Below are the transverse speed of sound and shear modulus of 10 crystals that contain carbon. All values come from SevenNet-0 calculations run in SevenNet.

| crystal | structure | transverse speed of sound (km/s) | shear modulus (GPa) |
|---|---|---|---|
| Hf2Ti2NbC5 | Imm2 | 4.07 | 146.0 |
| TiMoC | R3m | 3.48 | 82.0 |
| Nb8CN7 | P-3m1 | 3.48 | 97.4 |
| La2C2BrN4Cl | Pm | 2.37 | 26.4 |
| HfTi2C3 | Immm | 4.25 | 140.0 |
| NbC | zinc blende | 2.54 | 39.3 |
| Nb2GeC | R-3m | 2.65 | 53.6 |
| CsAuC2N2 | R-3 | 1.16 | 4.5 |
| Hf4C3N | Pm-3m | 3.34 | 143.6 |
| Zn2Co3Ni3C2 | R-3m | 2.70 | 57.9 |

Broadly speaking, the crystals whose transverse speed of sound is higher are also the ones whose shear modulus is higher. For TiMoC against Hf4C3N it works the other way: the higher transverse speed of sound belongs to TiMoC (3.48 km/s against 3.34 km/s), but the shear modulus of TiMoC is lower (82.0 GPa against 143.6 GPa).